**Transverse speed of sound, volume per atom and elastic constant C11 of crystals of three elements**

This table holds calculated transverse speed of sound, volume per atom and elastic constant C11 for 8 crystals of three elements. The method was PBEsol, run in GPAW.

| crystal | structure | transverse speed of sound (km/s) | volume per atom (Å³) | C11 (GPa) |
|---|---|---|---|---|
| LiLaAg2 | P4/mmm | 1.638 | 22.34 | 88.21 |
| Cd2HgS3 | P3m1 | 1.726 | 24.94 | 89.59 |
| YNiBi | half-Heusler | 2.480 | 21.69 | 187.69 |
| BaPd2P2 | I4/mmm | 2.627 | 18.46 | 164.83 |
| Ca3BiN | Pm-3m | 3.189 | 22.85 | 125.54 |
| Al2RhOs | Heusler | 3.457 | 13.33 | 392.14 |
| CsSbO3 | cubic perovskite | 3.602 | 14.07 | 239.09 |
| BaZrO3 | cubic perovskite | 3.986 | 14.60 | 323.58 |

The volume per atom ranges from 13.33 Å³ for Al2RhOs to 24.94 Å³ for Cd2HgS3. Crystals with a larger volume per atom tend to have a lower elastic constant C11. The rule is not strict. Cd2HgS3 and LiLaAg2 break the pattern. With 24.94 Å³ against 22.34 Å³, Cd2HgS3 has the larger volume per atom. Its elastic constant C11 of 89.59 GPa is higher than the 88.21 GPa of LiLaAg2.